**Computed values of mean nearest-neighbour distance and lattice parameter c for crystals of space group Cm**

I used GPAW with SCAN to calculate the mean nearest-neighbour distance and lattice parameter c of 11 crystals of space group Cm. The table collects the results. Unlike the other columns, the mean atomic mass comes from the formula, not from the calculations.

```
crystal       mean atomic mass (u)  mean nearest-neighbour distance (Å)  c (Å)
Cd12Te2Se9S                   97.8                                2.638  7.534
Al2GaInSb4                    90.7                                2.668  7.618
LuGaO3                        58.5                                1.897  5.483
Zn8TeSeS6                     57.6                                2.348  6.716
Si5Ge4SnC2                    47.8                                2.131  7.460
Hf2Si2SO7                     46.4                                1.746  6.086
Al2GaInP4                     45.3                                2.380  6.821
Mg5Zn3TeSeS6                  44.8                                2.405  6.980
Mg8TeSeS6                     37.1                                2.474  7.092
Si2Sn2SO7                     36.5                                1.733  6.149
Zr2Si2SO7                     31.9                                1.749  6.101
```

The mean nearest-neighbour distance tends to grow with the lattice parameter c, with some exceptions. The tendency does not hold for Si2Sn2SO7 and LuGaO3. The lattice parameter c of Si2Sn2SO7 is larger (6.149 Å against 5.483 Å), but its mean nearest-neighbour distance (1.733 Å) is smaller than that of LuGaO3 (1.897 Å). Compared with Al2GaInP4, Si5Ge4SnC2 is also out of line. Its lattice parameter c is larger (7.460 Å against 6.821 Å), whereas its mean nearest-neighbour distance is smaller (2.131 Å against 2.380 Å). The mean nearest-neighbour distance of Al2GaInSb4, 2.668 Å, is the largest in the table, and that of Si2Sn2SO7, 1.733 Å, is the smallest.